Here you find 10 films with (11-20) faces, each with its surface energy and band gap. These numbers come from PBE calculations run in VASP 6.6.1.

```
crystal              crystal structure    film  surface energy (J/m²)  band gap (eV)
VCoP2(11-20)                  P6_3/mmc   6.6 Å                    1.9          0.000
MgPb(11-20)                       R-3m   3.6 Å                    0.5          0.000
AlCoCu(11-20)                     P3m1   6.7 Å                    1.4          0.000
GaInCu2O4(11-20)                 P-3m1   6.4 Å                    0.6          0.493
Al2Ga3Sb3As2(11-20)                R3m   8.5 Å                    0.5          0.836
Cd2SeS(11-20)                     R-3m   4.0 Å                    0.3          1.067
ZnHgO2(11-20)                     P3m1   6.8 Å                    0.3          1.178
Cd2TeSe(11-20)                    P3m1   9.1 Å                    0.2          1.467
Al2In3SbAs4(11-20)                 R3m   4.3 Å                    0.4          1.594
MgCdTe2(11-20)                     R3m  11.6 Å                    0.3          1.724
```

- Looking at the surface energy column, the values range from 0.2 J/m² for Cd2TeSe(11-20) up to 1.9 J/m² for VCoP2(11-20).
- The band gap and the surface energy tend to move in opposite directions: where the band gap is larger, the surface energy is usually lower.
- This does not hold for Al2In3SbAs4(11-20) and Cd2SeS(11-20). The band gap of Al2In3SbAs4(11-20) is larger (1.594 eV against 1.067 eV), but its surface energy of 0.4 J/m² is higher than the 0.3 J/m² of Cd2SeS(11-20).
- Splitting the table helps here: the 3 crystals that contain cadmium have an average surface energy of 0.3 J/m², the other crystals one of 0.8 J/m².